Mean nearest-neighbour distance and band gap of films with (001) faces

I used VASP 6.6.1 with r2SCAN to calculate the mean nearest-neighbour distance and band gap of 11 films with (001) faces, and the table lists the results.

| crystal | crystal structure | film | mean nearest-neighbour distance (Å) | band gap (eV) |
|---|---|---|---|---|
| TiO2(001) | P2_1/c | 5.0 Å | 1.818 | 3.2 |
| YSc4N5(001) | I4/m | 4.6 Å | 2.150 | 1.0 |
| PbF2(001) | Pnma | 3.8 Å | 2.288 | 5.0 |
| SnS2(001) | Fd-3m | 7.8 Å | 2.516 | 1.4 |
| GaAu(001) | Pnma | 12.6 Å | 2.609 | 0.0 |
| SrSi2(001) | P4_132 | 6.6 Å | 2.625 | 0.0 |
| Pt2Mo(001) | Immm | 8.3 Å | 2.704 | 0.0 |
| AuSn4(001) | Ccce | 9.8 Å | 2.787 | 0.0 |
| Pb3TeSe2(001) | Immm | 6.6 Å | 3.084 | 0.0 |
| CaBi2(001) | Cmcm | 6.8 Å | 3.236 | 0.0 |
| In(001) | I4/mmm | 6.8 Å | 3.289 | 0.0 |

As a tendency, the band gap and the mean nearest-neighbour distance run in opposite directions: the crystals whose band gap is larger mostly have a mean nearest-neighbour distance that is smaller. PbF2(001) does not fit this tendency: its band gap is larger than that of TiO2(001) (5.0 eV against 3.2 eV), yet its mean nearest-neighbour distance is larger (2.288 Å against 1.818 Å). In(001) has the largest mean nearest-neighbour distance in the table, at 3.289 Å, while TiO2(001) has the smallest, at 1.818 Å.